### Crystals of space group R3m: maximum zone-centre phonon frequency without LO shift, elastic constant C44 and elastic constant C33

Below are 13 crystals of space group R3m. Their maximum zone-centre phonon frequency without LO shift, elastic constant C44 and elastic constant C33 come from calculations with SevenNet-l3i5 in SevenNet 0.13.0.

```
crystal      max. phonon at Γ, no LO shift (cm⁻¹)  C44 (GPa)  C33 (GPa)
Al3Ga2N5                                      795         88     389.38
VWN                                           468         25     320.28
Ga3In2N5                                      649         54     299.29
AlNiCuIr                                      344         36     293.37
Cu2PtRh                                       242         49     291.23
Ti5AlSiC3                                     679         83     285.23
MgZn4Se5                                      301         16      94.68
Mg3Zn2Se2S3                                   370         15      89.48
In5SbAs3P                                     302         18      81.68
MgCd3Se3S                                     280         14      75.22
Cd5Se4S                                       251         12      73.77
InCdSbSe                                      188         12      64.58
Li4Mg2GaAu                                    330         10      59.05
```

In the table, the maximum zone-centre phonon frequency without LO shift ranges from 188 cm⁻¹ for InCdSbSe to 795 cm⁻¹ for Al3Ga2N5. So Al3Ga2N5 has the highest maximum zone-centre phonon frequency without LO shift and InCdSbSe the lowest maximum zone-centre phonon frequency without LO shift. There is a trend in the table. Crystals with a higher maximum zone-centre phonon frequency without LO shift tend to have a higher elastic constant C33. Compare Li4Mg2GaAu with Cu2PtRh. The maximum zone-centre phonon frequency without LO shift is higher for Li4Mg2GaAu (330 cm⁻¹) than for Cu2PtRh (242 cm⁻¹). But the elastic constant C33 of Li4Mg2GaAu (59.05 GPa) is lower than that of Cu2PtRh (291.23 GPa). The mean maximum zone-centre phonon frequency without LO shift is 637 cm⁻¹ for the 3 crystals that contain nitrogen. It is 329 cm⁻¹ for the other crystals.